### Calculated volume per atom and effective electron mass of crystals that contain gallium

Each row is one of 11 crystals that contain gallium. The columns give the volume per atom and effective electron mass. These were calculated in GPAW 26.7.0 with LDA.

| crystal | volume per atom (Å³) | electron mass (mₑ) |
|---|---|---|
| GaIn3Se3S (P3m1) | 25.73 | 0.07 |
| Ga2CdSe4 (I-4) | 24.36 | 0.12 |
| Al2GaAs3 (Cmc2_1) | 22.36 | 0.29 |
| GaBiSeO6 (P312) | 11.80 | 0.76 |
| GaCuTe2 (I-42d) | 25.83 | 0.04 |
| Al3GaSb4 (P-43m) | 28.17 | 0.11 |
| GaInP2 (R3m) | 22.29 | 0.08 |
| GaS (P6_3mc) | 20.78 | 0.45 |
| Zn2GaAgS4 (I-42m) | 19.47 | 0.15 |
| Al3GaB2N6 (P3m1) | 9.05 | 0.51 |
| Ga2CdS4 (I-4) | 21.46 | 0.20 |

The largest value of the volume per atom is 28.17 Å³, for Al3GaSb4. The smallest is 9.05 Å³, for Al3GaB2N6. Crystals with a larger effective electron mass mostly have a smaller volume per atom. Ga2CdSe4 is an exception. Its effective electron mass is larger than that of GaInP2 (0.12 mₑ against 0.08 mₑ). But its volume per atom is larger: 24.36 Å³ against 22.29 Å³. Al2GaAs3 and Zn2GaAgS4 are another exception. Al2GaAs3 has the larger effective electron mass (0.29 mₑ against 0.15 mₑ), but its volume per atom is larger: 22.36 Å³ against 19.47 Å³.